Below are 13 tin vacancies with their defect formation energy and maximum gap near the Fermi level. The values come from PBE+D3(BJ) calculations run in GPAW 26.7.0.

\begin{tabular}{lrrrr}
\hline
crystal & crystal structure & defect & defect formation energy (eV) & max. gap near the Fermi level (eV) \\
\hline
SnS2 & CdI2 type & Sn vacancy, −2.4\% biaxial strain in the (0001) plane, cell of 26 atoms & 4.5 & 0.27 \\
ZrSnS4 & P3m1 & Sn vacancy, cell of 23 atoms & 3.9 & 0.59 \\
HfSnS4 & P-3m1 & Sn vacancy, cell of 23 atoms & 3.6 & 0.81 \\
Sn2SeS3 & Cm & Sn vacancy (next to 5 S and 1 Se), +0.75\% biaxial strain in the (100) plane, cell of 35 atoms & 3.6 & 0.61 \\
Sn3SeS5 & P3m1 & Sn vacancy (site 2 of 3), cell of 35 atoms & 3.6 & 0.72 \\
Sn4SeS7 & Pm & Sn vacancy (site 3 of 4), cell of 23 atoms & 3.5 & 0.84 \\
TiSnS4 & P-3m1 & Sn vacancy, cell of 23 atoms & 3.5 & 0.34 \\
SnSeS & P3m1 & Sn vacancy, cell of 26 atoms & 3.3 & 0.36 \\
ZrSn2S6 & C2/m & Sn vacancy, cell of 26 atoms & 3.1 & 0.53 \\
TiSn2Se3S3 & P3m1 & Sn vacancy (site 1 of 2), cell of 35 atoms & 3.0 & 0.31 \\
ZrSnSeS3 & P3m1 & Sn vacancy, cell of 23 atoms & 3.0 & 0.55 \\
ZnSn3O4 & Pmm2 & Sn vacancy (site 1 of 2), cell of 31 atoms & 2.1 & 0.74 \\
MgSn3O4 & P2\_1/m & Sn vacancy (site 3 of 3), cell of 31 atoms & 1.9 & 0.53 \\
\hline
\end{tabular}

At one end of the defect formation energy column stands the Sn vacancy in SnS2 with 4.5 eV. At the other end stands the Sn vacancy in MgSn3O4 with 1.9 eV. The defect formation energy and the maximum gap near the Fermi level show no clear relation in this table. Each defect is neutral, and its energy assumes that atoms are exchanged with the pure elements.